### Mean nearest-neighbour distance and formation energy of crystals of space group P2_1 that contain silicon

Calculated mean nearest-neighbour distance and formation energy for 13 crystals of space group P2_1 that contain silicon (r2SCAN, GPAW). Mean atomic mass comes straight from the formula, not from the calculations.

```
crystal   mean nearest-neighbour distance (Å)  formation energy (eV/atom)  mean atomic mass (u)
SiCO4                                    1.41                       -1.88                  17.3
SiGeO4                                   1.64                       -2.29                  27.5
SiP2C                                    1.88                        0.46                  25.5
Co2SiGe                                  2.33                       -0.24                  54.6
NiRuSi2                                  2.37                       -0.57                  54.0
CoPdSi2                                  2.39                       -0.29                  55.4
NiPdSi2                                  2.39                       -0.26                  55.3
Pt4Si3Ge                                 2.41                       -0.62                 117.2
Ru2SiGe                                  2.42                       -0.45                  75.7
Pd4Si3Ge                                 2.45                       -0.47                  72.8
SiGe4Sn                                  2.45                        0.04                  72.9
PdRuSiGe                                 2.46                       -0.40                  77.1
PtRuSiGe                                 2.52                       -0.38                  99.2
```

The largest mean nearest-neighbour distance in the table is that of PtRuSiGe (2.52 Å), the smallest that of SiCO4 (1.41 Å). The mean nearest-neighbour distance broadly follows the mean atomic mass: a higher mean atomic mass usually comes with a larger mean nearest-neighbour distance. The trend fails for Pt4Si3Ge and Pd4Si3Ge. Although the mean atomic mass of Pt4Si3Ge is higher (117.2 u, against 72.8 u), its mean nearest-neighbour distance is smaller, at 2.41 Å against 2.45 Å.